This table holds calculated mean nearest-neighbour distance and elastic constant C11 for 17 crystals that contain oxygen. The calculations used rev-vdW-DF2 and were run in CP2K.

```
crystal         structure  mean nearest-neighbour distance (Å)  C11 (GPa)
SnSiO4              F-43m                                1.669      102.3
HfSiO4              F-43m                                1.679      126.5
WO3                P4/nmm                                1.827      345.0
GeO2               rutile                                1.906      274.0
IrO2               rutile                                1.963      323.0
WO2                rutile                                1.967      433.9
WO2              P6_3/mmc                                2.039      544.0
CaGeO3   cubic perovskite                                2.052      298.0
HfO2            CdI2 type                                2.091      381.1
SrGeO3   cubic perovskite                                2.094      272.5
ZrO2            CdI2 type                                2.126      339.4
BaGeO3   cubic perovskite                                2.164      233.3
SrTaO3   cubic perovskite                                2.182      391.0
SrZrO3   cubic perovskite                                2.257      330.6
CeO2             fluorite                                2.366      322.6
CdO             rock salt                                2.381      199.2
CaO             rock salt                                2.410      218.5
```

At the top of the elastic constant C11 range is WO2 (P6_3/mmc) with 544.0 GPa, and at the bottom is SnSiO4 with 102.3 GPa. In this table, the mean nearest-neighbour distance and the elastic constant C11 show no clear relation. The mean nearest-neighbour distance hardly differs between WO2 (P6_3/mmc) (2.039 Å) and CaGeO3 (2.052 Å), while the elastic constant C11 does: 544.0 GPa against 298.0 GPa. For the crystals that contain tungsten, 3 in all, the mean elastic constant C11 comes to 441.0 GPa, against 272.3 GPa for the remaining ones.